## Table of transverse speed of sound, elastic constant C33, formation energy and mean nearest-neighbour distance for crystals that contain rubidium

The table lists transverse speed of sound, elastic constant C33, formation energy and mean nearest-neighbour distance for 12 crystals that contain rubidium, calculated with PET-MAD-S 1.6 in UPET 0.3.1.

| crystal | transverse speed of sound (km/s) | C33 (GPa) | formation energy (eV/atom) | mean nearest-neighbour distance (Å) |
|---|---|---|---|---|
| RbNaF2 (P4/mmm) | 2.4 | 79 | -2.76 | 2.6486 |
| RbLuF4 (R-3m) | 2.2 | 91 | -3.94 | 2.2840 |
| CsRbH2 (R-3m) | 1.8 | 22 | -0.23 | 3.0455 |
| CsRbZrF6 (P3m1) | 1.8 | 41 | -3.71 | 2.2336 |
| CsRbF2 (R-3m) | 1.7 | 34 | -2.88 | 2.8777 |
| CsRbCl2 (R-3m) | 1.6 | 22 | -2.25 | 3.3648 |
| CsRbHfF6 (P3m1) | 1.6 | 38 | -3.72 | 2.2273 |
| RbZnBi (P4/nmm) | 1.4 | 25 | -0.36 | 3.1401 |
| Rb2CdI2Cl2 (I4/mmm) | 1.4 | 30 | -1.70 | 2.9776 |
| CsRbBr2 (R-3m) | 1.4 | 17 | -2.11 | 3.5260 |
| Cs2Rb2PBr (R-3m) | 1.1 | 9 | -0.89 | 3.4825 |
| RbTe2Se6 (R-3m) | 1.0 | 43 | -0.08 | 2.7296 |

The elastic constant C33 is highest for RbLuF4 at 91 GPa and lowest for Cs2Rb2PBr at 9 GPa. The mean nearest-neighbour distance and the elastic constant C33 tend to move in opposite directions across the table.

The trend breaks for RbNaF2 and CsRbHfF6. Although the mean nearest-neighbour distance of RbNaF2 is larger, at 2.6486 Å against 2.2273 Å, its elastic constant C33 of 79 GPa is higher than the 38 GPa of CsRbHfF6. Averaged over the 5 crystals that contain fluorine, the elastic constant C33 is 57 GPa. The remaining entries average 24 GPa.